# Calculated density of states near the Fermi level and maximum atomic spin moment for point defects in crystals that contain vanadium

The table lists 17 point defects in crystals that contain vanadium with their density of states near the Fermi level and maximum atomic spin moment. I calculated all values with r2SCAN in the unnamed plane-wave code. The crystal structures were relaxed beforehand with PBEsol.

| crystal | crystal structure | defect | DOS within 0.4 eV of the Fermi level (states/eV per atom) | max. spin moment of an atom (μB) |
|---|---|---|---|---|
| Ti5VO10 | Amm2 | 10% N | 0.34 | 1.66 |
| NbVAs2Cl2 | P2/m | Ru-doped, cell of 24 atoms | 0.40 | 1.60 |
| Nb4VSe8 | P6_3/mmc | Se vacancy (3-fold site), cell of 25 atoms | 0.33 | 1.85 |
| VCrO3 | R3c | Cr vacancy, cell of 39 atoms | 0.30 | 2.29 |
| VO2 | P4_2/mnm | Li interstitial, cell of 25 atoms | 0.40 | 1.00 |
| V2CoO4 | spinel | O vacancy, cell of 27 atoms | 0.40 | 2.42 |
| TiVC2 | P4/mmm | Mn-doped, cell of 32 atoms | 0.40 | 2.28 |
| TiVO4 | P-42_1m | H interstitial, cell of 25 atoms | 0.27 | 0.99 |
| VBrO | – | 25% Cl, sheet | 0.28 | 1.86 |
| NbVC2 | P-6m2 | N-doped, cell of 36 atoms | 0.50 | 0.68 |
| VPbO3 | P4mm | O vacancy (2-fold site), cell of 29 atoms | 0.21 | 0.85 |
| VMnO4 | Cmmm | 12.5% Ti | 0.23 | 2.64 |
| VTl2CS | P-6m2 | P-doped, cell of 35 atoms | 0.24 | 1.12 |
| Ti3VO8 | Cmmm | H interstitial, cell of 25 atoms | 0.18 | 1.04 |
| NbVO4 | I4_1md | Nb vacancy, cell of 35 atoms | 0.17 | 1.31 |
| VClO | – | V vacancy, sheet, cell of 23 atoms | 0.41 | 1.26 |
| VCr2Te4SeS | – | V-on-Cr antisite (6-fold site), sheet, cell of 27 atoms | 0.54 | 2.45 |

Sorting by density of states near the Fermi level does not bring the maximum atomic spin moment into any recognisable order. For the 11 entries that contain oxygen, the mean density of states near the Fermi level comes to 0.29 states/eV per atom. For the others it is 0.40 states/eV per atom. The V-on-Cr antisite in VCr2Te4SeS has the highest density of states near the Fermi level here (0.54 states/eV per atom), while the Nb vacancy in NbVO4 has the lowest (0.17 states/eV per atom).